Calculated values of densities for 11 crystals that contain tantalum follow. Method: PBE, program: the unnamed code. Mean atomic mass comes from the formula, not from the calculations.

```
crystal             mean atomic mass (u)  density (g/cm³)
Ta2S3 (Pm-3m)                      91.62              7.2
Ta2Bi2O (P-3m1)                   159.17             11.8
TaAs3 (P6_3/mmc)                  101.43              9.0
Ta3B2N (P6mm)                      96.41             11.0
Ta3Cu (I4/mmm)                    151.60             14.8
TaAs (wurtzite)                   127.94             10.3
TiTa5N6 (P4/mmm)                   86.39             13.5
Ta5N (P4/mmm)                     153.13              9.8
TaAl5B (P-3m1)                     46.67              5.0
CaTa3AlSi3O16 (P1)                 39.59              6.1
TaPb (P4/mmm)                     194.07             15.2
```

A higher density tends to go with a higher mean atomic mass in this set. The trend breaks for TiTa5N6 and Ta5N. Although the density of TiTa5N6 is higher, at 13.5 g/cm³ against 9.8 g/cm³, its mean atomic mass of 86.39 u is lower than the 153.13 u of Ta5N.

Density is mean atomic mass divided by volume per atom. For Ta5N the atoms are heavier than for TiTa5N6, but the volume per atom is 25.9 Å³ against 10.6 Å³. The larger volume is why Ta5N ends up less dense. Of all entries, TaPb reaches the highest density (15.2 g/cm³), while TaAl5B has the lowest (5.0 g/cm³).

PBE tends to overestimate volumes slightly. The densities are therefore usually slightly below the measured ones.